Point defects in crystals that contain nitrogen: computed outward shift of the neighbours and maximum gap near the Fermi level

The table lists outward shift of the neighbours and maximum gap near the Fermi level for 12 point defects in crystals that contain nitrogen, calculated at the PBEsol level with VASP.

```
crystal,crystal structure,defect,mean outward shift of neighbours (Å),max. gap near the Fermi level (eV)
ZnCdC4S4N4,I-4,"C vacancy, cell of 27 atoms",-0.301,0.884
ScAl2GaN4,P3m1,"Al-on-Ga antisite, cell of 32 atoms",-0.046,3.051
Al2Ga5InN8,I-4m2,"Al-on-Ga antisite (site 1 of 2), cell of 32 atoms",-0.045,1.804
AlGa2N3,Cm,"Al-on-Ga antisite (site 3 of 4), cell of 24 atoms",-0.042,2.713
SiGe5N8,I-4,"Ge vacancy (site 2 of 2), cell of 27 atoms",-0.037,1.505
AlGaIn6N8,P3m1,"N vacancy (site 1 of 4), cell of 31 atoms",-0.014,1.026
LiH2N,I-4,"H vacancy (site 2 of 2), cell of 31 atoms",0.042,2.259
Si3Ge3N8,P-6,"Si-on-N antisite (next to 2 Ge and 1 Si), cell of 28 atoms",0.061,2.058
Sc2Al2InN5,R-3m,"In vacancy, cell of 39 atoms",0.086,0.796
AlGaIn2N4,Pc,"In-on-Ga antisite, cell of 32 atoms",0.154,0.778
AlBN2,P3m1,"B vacancy, −1.6% biaxial strain in the (0001) plane, cell of 35 atoms",0.275,3.515
Y2AlN3,R3,"Al vacancy (site 2 of 2), cell of 23 atoms",0.485,2.700
```

The maximum gaps near the Fermi level span 0.778 eV (the In-on-Ga antisite in AlGaIn2N4) to 3.515 eV (the B vacancy in AlBN2). The table gives no sign of a systematic relation between outward shift of the neighbours and maximum gap near the Fermi level. The 4 crystals that contain indium have a mean maximum gap near the Fermi level of 1.101 eV, the others one of 2.336 eV.